Lattice parameter a, longitudinal speed of sound and elastic constant C12 calculated for crystals with the cubic Laves structure

For 6 crystals with the cubic Laves structure, the lattice parameter a, longitudinal speed of sound and elastic constant C12 were computed at the SevenNet-l3i5 level with SevenNet. The results are collected in the table.

```
crystal	a (Å)	longitudinal speed of sound (km/s)	C12 (GPa)
CaAl2	8.0207	6.12	40.6
LuAl2	7.7547	4.52	61.3
BaAl2	8.5663	4.15	33.4
HfNb2	7.8099	3.80	131.0
NbZn2	7.1364	5.21	103.8
SrAl2	8.2851	4.84	32.4
```

Among the crystals listed, HfNb2 has the highest elastic constant C12, at 131.0 GPa, and SrAl2 the lowest, at 32.4 GPa. Crystals with a higher elastic constant C12 tend to have a smaller lattice parameter a. This tendency is not followed by BaAl2 and SrAl2. Although BaAl2 has the higher elastic constant C12 (33.4 GPa against 32.4 GPa), its lattice parameter a is larger (8.5663 Å against 8.2851 Å). Along CaAl2 40.6 GPa, SrAl2 32.4 GPa, BaAl2 33.4 GPa, where only one element changes down a group of the periodic table, the elastic constant C12 neither rises nor falls consistently.